# Calculated net spin moment per atom and volume per atom for crystals that contain molybdenum

Calculations with PBE in VASP were carried out for 14 crystals that contain molybdenum, and the resulting net spin moment per atom and volume per atom are tabulated below. Values of the mean atomic mass derive from the formula rather than from the calculations.

```
crystal	net moment per atom (μB)	volume per atom (Å³)	mean atomic mass (u)
Cr2Tl12Mo (Cm)	0.38	26.91	176.8
V2Co13Mo11 (R-3m)	0.09	12.79	74.0
NiMo9Si6 (I-42m)	0.00	14.12	68.2
Mn9Mo4As (P6_3/mmc)	1.66	14.64	68.1
CoNi2Mo (F-43m)	0.25	12.00	68.1
Mn2NiMo3B (Fd-3m)	0.00	12.41	66.7
MnMo4Si3 (I4/mcm)	0.27	13.87	65.4
Ni5Mo3B2 (P4/mbm)	0.00	11.21	60.3
TaNbVMoS8 (Pmmm)	0.11	19.37	56.4
Nb3Mo3CN5 (P3m1)	0.03	10.78	54.1
FeMo3N4 (P2/m)	0.33	9.82	50.0
KGdMo2O6 (P4/mmm)	0.68	12.50	48.4
CrMoCN (R3m)	0.31	9.68	43.5
Cr2MoO9 (P-3m1)	0.04	12.47	28.7
```

The volume per atom and the net spin moment per atom do not appear to be related in any clear way here. For Mn2NiMo3B and KGdMo2O6, the volume per atom is almost the same (12.41 Å³, 12.50 Å³), whereas the net spin moment per atom is clearly different (0.00 μB, 0.68 μB). The 3 crystals that contain manganese have a mean net spin moment per atom of 0.64 μB, the others one of 0.20 μB.